## Calculated band gap and Debye temperature of crystals of space group P-43m that contain phosphorus

This table gathers calculated values of band gap and Debye temperature for 9 crystals of space group P-43m that contain phosphorus. The calculations used PBEsol and were run in VASP. We list the mean atomic mass for reference. It follows from the formula.

| crystal | band gap (eV) | elastic Debye temperature (K) | mean atomic mass (u) |
|---|---|---|---|
| Al4Sb3P | 0.8 | 316.34 | 63.0 |
| B4Sb3P | 0.8 | 535.57 | 54.9 |
| SrLiIn3P4 | 0.4 | 207.70 | 62.5 |
| Li4Zn4Sb3P | 0.4 | 320.91 | 57.1 |
| Li4Zn4SbP3 | 0.4 | 423.74 | 42.0 |
| In4AsP3 | 0.3 | 278.24 | 78.4 |
| In4SbP3 | 0.0 | 255.62 | 84.2 |
| Ga4Sb3P | 0.0 | 281.22 | 84.4 |
| In4Sb3P | 0.0 | 209.78 | 106.9 |

The mean atomic mass and the Debye temperature broadly move in opposite directions: where the mean atomic mass is higher, the Debye temperature is mostly lower. An exception appears for Ga4Sb3P and SrLiIn3P4, where Ga4Sb3P has the higher mean atomic mass (84.4 u against 62.5 u) but a higher Debye temperature (281.22 K against 207.70 K). The Debye temperature drops steadily as one element is replaced by the next heavier one in its group (B4Sb3P 535.57 K, Al4Sb3P 316.34 K, Ga4Sb3P 281.22 K, In4Sb3P 209.78 K). The band gaps here, from PBEsol, are likely smaller than measured values.